## Grüneisen parameter, refractive index, static permittivity and Poisson's ratio of crystals that contain silicon

Below are 8 crystals that contain silicon. The Grüneisen parameter, refractive index, static permittivity and Poisson's ratio in the table come from PBEsol calculations run in VASP.

| crystal | Grüneisen parameter at 300 K | long-wavelength refractive index | static relative permittivity | Poisson's ratio |
|---|---|---|---|---|
| Cu2SiO3 (Cmc2_1) | 0.521 | 2.186 | 8.44 | 0.372 |
| SnSiO4 (I4_1/a) | 1.317 | 2.115 | 16.95 | 0.339 |
| TiSiC2 (P3m1) | 0.479 | 3.587 | 19.65 | 0.311 |
| ZrHfSi2O8 (I-4m2) | 0.722 | 2.019 | 12.23 | 0.298 |
| TiSi3O8 (Cmmm) | 1.190 | 2.139 | 22.71 | 0.238 |
| SiO2 (rutile) | 1.196 | 1.862 | 10.59 | 0.210 |
| SiC (P6_3mc) | 0.696 | 2.685 | 10.60 | 0.171 |
| Si2P2O (Cmc2_1) | 0.196 | 2.824 | 10.54 | 0.115 |

Si2P2O sits at the low end with a Grüneisen parameter of 0.196, and SnSiO4 at the high end with 1.317. There is a tendency for the Grüneisen parameter to be smaller where the refractive index is higher. An exception to this is SnSiO4 compared with ZrHfSi2O8. Its refractive index is higher (2.115 against 2.019), and still its Grüneisen parameter (1.317) is larger than that of ZrHfSi2O8 (0.722).